In this example we consider 18 crystals with the Heusler structure. For each of them the elastic constant C12, minimum optical phonon frequency, lattice parameter a and elastic constant C44 were calculated at the MACE-MPA-0 level using MACE, and the results are collected in the following table.

| crystal | C12 (GPa) | min. optical phonon at Γ (cm⁻¹) | a (Å) | C44 (GPa) |
|---|---|---|---|---|
| Al2CoCu | 148 | 135.63 | 5.79 | 102.4 |
| FeNi2Rh | 220 | 147.31 | 5.84 | 104.2 |
| LiAl2Co | 75 | 172.70 | 5.84 | 95.2 |
| AlCo2Ru | 249 | 131.64 | 5.85 | 109.6 |
| AlNi2Mo | 194 | 116.47 | 5.91 | 77.7 |
| AlCu2Ru | 184 | 169.08 | 5.93 | 108.8 |
| MgNi2Ge | 113 | 127.52 | 5.93 | 52.5 |
| Ni2RuSn | 197 | 116.16 | 6.06 | 84.5 |
| Ni2PdSn | 157 | 130.65 | 6.09 | 87.0 |
| AlCu2Ag | 115 | 132.96 | 6.09 | 60.6 |
| TaAlRu2 | 201 | 177.59 | 6.18 | 147.7 |
| TaAgRu2 | 192 | 101.11 | 6.31 | 84.2 |
| NbAlMo2 | 156 | 47.48 | 6.38 | 55.3 |
| LiGa2Ag | 53 | 104.50 | 6.46 | 28.5 |
| CoAu2Sn | 113 | 75.01 | 6.56 | 17.3 |
| InAg2Au | 86 | 80.51 | 6.72 | 37.8 |
| Mg2AuAs | 60 | 82.99 | 6.73 | 7.5 |
| Ac2ZnSn | 32 | 71.65 | 8.05 | 16.3 |

The elastic constant C12 ranges from 32 GPa for Ac2ZnSn to 249 GPa for AlCo2Ru. There is a general tendency for the elastic constant C44 to be higher where the elastic constant C12 is higher. The tendency does not hold for every pair. Compare NbAlMo2 and LiAl2Co: NbAlMo2 has the higher elastic constant C12 (156 GPa against 75 GPa), while its elastic constant C44 is lower (55.3 GPa against 95.2 GPa). Of the crystals in the table, 5 contain ruthenium. Their mean elastic constant C12 is 205 GPa, whereas the remaining crystals have a mean of 117 GPa.